Consider the following 20 crystals with the antifluorite structure. Their band gaps were calculated using FLEUR MaX-R8.1 at the LDA level, and the results are given in the table. It should be borne in mind that the atomic positions and cell shapes come from a prior relaxation with PBEsol. Unlike the other columns, the mean atomic mass needs no calculation beyond the formula itself.

\begin{tabular}{lrr}
\hline
crystal & mean atomic mass (u) & band gap (eV) \\
\hline
Li2O & 10.0 & 4.84 \\
Mg2C & 20.2 & 0.76 \\
Na2O & 20.7 & 1.93 \\
Mg2Si & 25.6 & 0.15 \\
Li2Se & 31.0 & 2.79 \\
K2S & 36.8 & 2.19 \\
Na2Se & 41.7 & 1.88 \\
Li2Te & 47.2 & 2.34 \\
Ni2Si & 48.5 & 0.00 \\
Ti2Ni & 51.5 & 0.00 \\
Mg2Sn & 55.8 & 0.00 \\
Na2Te & 57.9 & 1.90 \\
Rb2Se & 83.3 & 1.62 \\
Ge2Sn & 88.0 & 0.00 \\
Ca2Pb & 95.8 & 0.66 \\
Cu2Au & 108.0 & 0.00 \\
Ga2Au & 112.1 & 0.00 \\
Zn2Pb & 112.7 & 0.00 \\
Pt2Si & 139.4 & 0.00 \\
In2Pt & 141.6 & 0.00 \\
\hline
\end{tabular}

If we group together the 3 crystals that contain lithium, their band gaps average 3.32 eV. The other crystals average 0.65 eV. The band gap and the mean atomic mass broadly move in opposite directions: the crystals with a larger band gap are, for the most part, those with a lower mean atomic mass. Compare Li2Te with Mg2C: Li2Te has the larger band gap, 2.34 eV as against 0.76 eV, and yet its mean atomic mass (47.2 u) is higher than that of Mg2C (20.2 u).